# Results for point defects in crystals that contain zirconium: maximum atomic spin moment and maximum gap near the Fermi level

VASP 6.6.1 was used with mBJ to calculate the maximum atomic spin moment and maximum gap near the Fermi level of 7 point defects in crystals that contain zirconium. The table gives the results. The geometries were not relaxed in these runs. They had been relaxed with PBE before.

```json
[
  {"crystal": "Zr3HfO8", "crystal structure": "Amm2", "defect": "Li interstitial, cell of 25 atoms", "max. spin moment of an atom (μB)": 0.16, "max. gap near the Fermi level (eV)": 4.43},
  {"crystal": "Zr3TiO8", "crystal structure": "I-42m", "defect": "Li interstitial, cell of 25 atoms", "max. spin moment of an atom (μB)": 0.86, "max. gap near the Fermi level (eV)": 3.42},
  {"crystal": "Li2ZrTeO6", "crystal structure": "R3", "defect": "Nb-doped, cell of 40 atoms", "max. spin moment of an atom (μB)": 0.30, "max. gap near the Fermi level (eV)": 3.32},
  {"crystal": "ZrO2", "crystal structure": "P2_1/c", "defect": "25% Nb", "max. spin moment of an atom (μB)": 0.88, "max. gap near the Fermi level (eV)": 2.91},
  {"crystal": "ZrHfO4", "crystal structure": "I-4m2", "defect": "Bi-doped, cell of 30 atoms", "max. spin moment of an atom (μB)": 0.17, "max. gap near the Fermi level (eV)": 2.64},
  {"crystal": "ZrSi5N8", "crystal structure": "I-4", "defect": "Bi-doped, cell of 28 atoms", "max. spin moment of an atom (μB)": 0.22, "max. gap near the Fermi level (eV)": 1.62},
  {"crystal": "Ba2ZrTiO6", "crystal structure": "Fm-3m", "defect": "16.7% N", "max. spin moment of an atom (μB)": 0.74, "max. gap near the Fermi level (eV)": 1.04}
]
```

The maximum atomic spin moment ranges from 0.16 μB for the Li interstitial in Zr3HfO8 to 0.88 μB for ZrO2 with 25% Nb. Sorting by the maximum atomic spin moment does not sort the maximum gap near the Fermi level in any clear way.